### The Young's modulus and Poisson's ratio of crystals of space group Pmc2_1 that contain nickel

For 12 crystals of space group Pmc2_1 that contain nickel, the table gives the Young's modulus and Poisson's ratio. The values come from calculations with PET-OMat-S, carried out in UPET. Unlike the other columns, the mean atomic mass requires no calculation beyond the formula.

| crystal | mean atomic mass (u) | Young's modulus (GPa) | Poisson's ratio |
|---|---|---|---|
| NiRuSi2 | 53.98 | 260.41 | 0.273 |
| FeCoNi | 57.82 | 167.33 | 0.279 |
| NiRuGe2 | 76.26 | 191.62 | 0.297 |
| NiIrSi2 | 76.77 | 214.18 | 0.307 |
| CoNiSiGe | 54.59 | 182.21 | 0.311 |
| NiIrSiGe | 87.91 | 189.00 | 0.313 |
| NiIrGe2 | 99.04 | 162.45 | 0.319 |
| NiPtSiGe | 88.62 | 152.56 | 0.330 |
| Ni2SiGe | 54.53 | 149.12 | 0.332 |
| NiPdSn2 | 100.63 | 85.16 | 0.356 |
| TiAl2Ni | 40.13 | 87.17 | 0.380 |
| NiPdPtSi | 97.07 | 122.76 | 0.382 |

At 260.41 GPa, the Young's modulus of NiRuSi2 is the highest in the table. At the other end stands NiPdSn2, with 85.16 GPa. The Poisson's ratio mostly falls as the Young's modulus rises.

NiIrSi2 and FeCoNi form an exception. The Young's modulus of NiIrSi2 (214.18 GPa) is higher than that of FeCoNi (167.33 GPa). Even so, the Poisson's ratio of NiIrSi2 (0.307) is higher than that of FeCoNi (0.279). The comparison of NiPdPtSi and NiPdSn2 likewise runs against the tendency. NiPdPtSi has a Young's modulus of 122.76 GPa, which is higher than the 85.16 GPa of NiPdSn2. Its Poisson's ratio of 0.382 is nevertheless higher than the 0.356 of NiPdSn2.